## Calculated maximum atomic spin moments for crystals of four elements

I ran r2SCAN calculations in VASP 6.6.1 for 15 crystals of four elements, and the table gives their maximum atomic spin moments. The crystal structures used here had been relaxed beforehand with PBE+U. I did not calculate the mean atomic mass. It comes directly from the chemical formula.

| crystal | mean atomic mass (u) | max. spin moment of an atom (μB) |
|---|---|---|
| FeNi3Ag4O8 (C2/m) | 49 | 3.92 |
| Na2MnNiO3 (P2_12_12_1) | 30 | 4.33 |
| Mg2Mn9GaO16 (R3m) | 31 | 4.42 |
| RbCrSe2O8 (P-3m1) | 35 | 2.84 |
| Ca4VBi5O13 (Pm) | 64 | 1.83 |
| RbNiPdF5 (Imma) | 43 | 1.74 |
| LiCrFeF6 (C2/c) | 25 | 3.75 |
| MgCr4NiO8 (Cm) | 30 | 2.86 |
| Rb2NiGe2O6 (C222_1) | 43 | 1.65 |
| SrAl2Fe2O6 (I4cm) | 32 | 3.67 |
| LiMn4Co3O12 (Im-3) | 30 | 3.31 |
| CrCo4SbO8 (C2/m) | 38 | 2.85 |
| Na2LiVO3 (Pnnm) | 22 | 1.66 |
| SrCr2Ge2O8 (P-3) | 36 | 2.78 |
| Ba3MnRhO6 (C2/c) | 61 | 3.76 |

The mean atomic mass does not follow the maximum atomic spin moment in any clear way here. The 4 crystals that contain manganese have a mean maximum atomic spin moment of 3.96 μB, the others a mean of 2.69 μB. A pair with almost equal maximum atomic spin moment is LiCrFeF6 and Ba3MnRhO6, at 3.75 μB and 3.76 μB. Their mean atomic mass differs clearly, at 25 u and 61 u.